# Effective hole mass, minimum direct gap and effective electron mass across crystals of space group Imm2

The rows hold 14 crystals of space group Imm2. Their effective hole mass, minimum direct gap and effective electron mass are calculated values, obtained with r2SCAN in GPAW. The mean atomic mass is not a calculated result. It follows from the formula.

| crystal | hole mass (mₑ) | minimum direct gap (eV) | electron mass (mₑ) | mean atomic mass (u) |
|---|---|---|---|---|
| SnPb2Te2Se | 0.09 | 0.419 | 0.15 | 145 |
| B3SbAs2 | 0.22 | 1.571 | 0.29 | 51 |
| BeCd2SeS2 | 0.38 | 2.032 | 0.19 | 63 |
| MgZn2Hg2S5 | 0.38 | 1.479 | 0.17 | 72 |
| AlGaInN3 | 0.43 | 1.601 | 0.18 | 42 |
| Mg2CdWSe6 | 0.48 | 0.535 | 0.33 | 82 |
| MgCd2SeS2 | 0.49 | 2.048 | 0.19 | 65 |
| Sc3AlInN5 | 0.50 | 1.470 | 0.37 | 35 |
| Mg3Te2Se | 0.77 | 2.853 | 0.21 | 68 |
| MgZn2O3 | 0.79 | 1.994 | 0.27 | 34 |
| MgSc2SnO6 | 1.31 | 2.186 | 0.44 | 33 |
| SrGe6N8 | 1.34 | 3.708 | 0.89 | 42 |
| Hf2SiSnO8 | 1.71 | 3.313 | 0.44 | 53 |
| Hf3Si3N8 | 2.00 | 2.571 | 0.57 | 52 |

Sort the rows by minimum direct gap, and the effective hole mass mostly rises along with it. Compare BeCd2SeS2 with Sc3AlInN5. The minimum direct gap is 2.032 eV for BeCd2SeS2 and 1.470 eV for Sc3AlInN5. The effective hole mass is 0.38 mₑ and 0.50 mₑ. So BeCd2SeS2 has the larger minimum direct gap and yet the smaller effective hole mass. The largest minimum direct gap belongs to SrGe6N8 (3.708 eV), and the smallest minimum direct gap to SnPb2Te2Se (0.419 eV).

Whether each of these crystals can be made is not shown by such calculations. Some are purely hypothetical.